Collected here are the Poisson's ratio and elastic constant C12 of 8 crystals of space group I-4m2, as obtained from HSE06 calculations in VASP.

| crystal | Poisson's ratio | C12 (GPa) |
|---|---|---|
| Hf2SiGeO8 | 0.3014 | 81 |
| ZrSiGeSnO8 | 0.3081 | 67 |
| Al4GaSb2As3 | 0.2493 | 24 |
| ZrHfSiGeO8 | 0.3034 | 78 |
| SiGeSn2O8 | 0.3241 | 88 |
| Al4GaAs3N2 | 0.2713 | 60 |
| Al4GaAs3P2 | 0.2474 | 27 |
| Zr2SiGeO8 | 0.3060 | 77 |

Where the elastic constant C12 is higher, the Poisson's ratio is mostly higher too. For Hf2SiGeO8 and ZrSiGeSnO8 the tendency does not hold. With 81 GPa, the elastic constant C12 of Hf2SiGeO8 is higher than the 67 GPa of ZrSiGeSnO8, yet its Poisson's ratio, 0.3014, is lower than 0.3081. Of all the entries, SiGeSn2O8 reaches the highest elastic constant C12 and Al4GaSb2As3 the lowest elastic constant C12, at 88 GPa and 24 GPa respectively.